Calculations with PW91 in Elk 10.4.9 supplied the densities of states near the Fermi level for the 11 crystals that contain aluminium listed here. All structures entered the calculations already relaxed, the relaxation having been done with PBE. The column for mean atomic mass stands apart from the others, since it is obtained from the formula alone.

| crystal | structure | mean atomic mass (u) | DOS within 0.2 eV of the Fermi level (states/eV per atom) |
|---|---|---|---|
| Zr2Al3Tl3 | P-4m2 | 109.57 | 0.51 |
| Zr2HfAl | Heusler | 96.98 | 1.40 |
| Zr2Al3Sn3 | P-4m2 | 77.44 | 0.53 |
| Zr2Al3In3 | P-4m2 | 75.98 | 0.52 |
| AlAg | R-3m | 67.43 | 0.34 |
| Zr2MnAl | Heusler | 66.09 | 0.50 |
| AlNiCu | half-Heusler | 49.74 | 0.50 |
| Al3Ag | P4/mmm | 47.20 | 0.36 |
| Al3Rh | P4/mmm | 45.96 | 0.39 |
| AlCo | CsCl type | 42.96 | 0.44 |
| Al3Cu | P4/mmm | 36.12 | 0.30 |

Broadly speaking, mean atomic mass and density of states near the Fermi level increase together in this table. The trend fails for AlAg against AlCo: AlAg leads in mean atomic mass (67.43 u against 42.96 u), but its density of states near the Fermi level is lower (0.34 states/eV per atom against 0.44 states/eV per atom). A mean density of states near the Fermi level of 0.69 states/eV per atom is found for the 5 entries that contain zirconium, compared with 0.39 states/eV per atom for the rest.